Calculated net spin moment per atom and band gap for sheets that contain chromium

Each row is one of 7 sheets that contain chromium. The columns give net spin moment per atom and band gap. Every value was calculated with HSE06, using VASP. The geometries are PBEsol-relaxed.

```
crystal     net moment per atom (μB)  band gap (eV)
Cr3Se4                          1.43          0.000
Cr2SBr2O                        1.00          2.390
CrS2                            0.75          0.000
Cr2GeSnTe6                      0.60          0.897
CrGaS2Cl2                       0.50          1.585
NbCrSe4                         0.48          0.000
CrBiS4                          0.42          0.000
```

In this set, the net spin moment per atom does not follow the band gap in any clear way. Cr3Se4 has the largest net spin moment per atom in the table: 1.43 μB. CrBiS4 has the smallest: 0.42 μB.